**Calculated density and volume per atom of crystals that contain oxygen**

This page collects calculated density and volume per atom for 8 crystals that contain oxygen. The calculations used r2SCAN+SOC as implemented in the unnamed code. The column for mean atomic mass is taken from the formula of each crystal rather than calculated.

| crystal | structure | density (g/cm³) | volume per atom (Å³) | mean atomic mass (u) |
|---|---|---|---|---|
| Li7BiO6 | R3 | 4.3 | 9.8 | 25 |
| Rh2WO6 | P4_2/mnm | 8.3 | 10.8 | 54 |
| MgSiSnO5 | Amm2 | 4.7 | 11.1 | 31 |
| LiTi2BiO6 | R3 | 5.9 | 11.5 | 41 |
| BaCaTi2O6 | P4/mmm | 5.1 | 12.1 | 37 |
| HfO2 | Pbca | 8.9 | 13.0 | 70 |
| K2ScBO4 | F-43m | 2.7 | 15.1 | 25 |
| BaSrO2 | P-6m2 | 5.7 | 18.7 | 64 |

Across the table the density ranges from 2.7 g/cm³ for K2ScBO4 to 8.9 g/cm³ for HfO2. There is a general tendency for the mean atomic mass to be higher in crystals where the density is higher. Compare Rh2WO6 and BaSrO2: the density of Rh2WO6 is higher (8.3 g/cm³ against 5.7 g/cm³), while its mean atomic mass of 54 u is lower than the 64 u of BaSrO2. The lower density of BaSrO2 comes from the space its atoms occupy. Its volume per atom is 18.7 Å³, compared with 10.8 Å³ for Rh2WO6, and this outweighs its heavier atoms.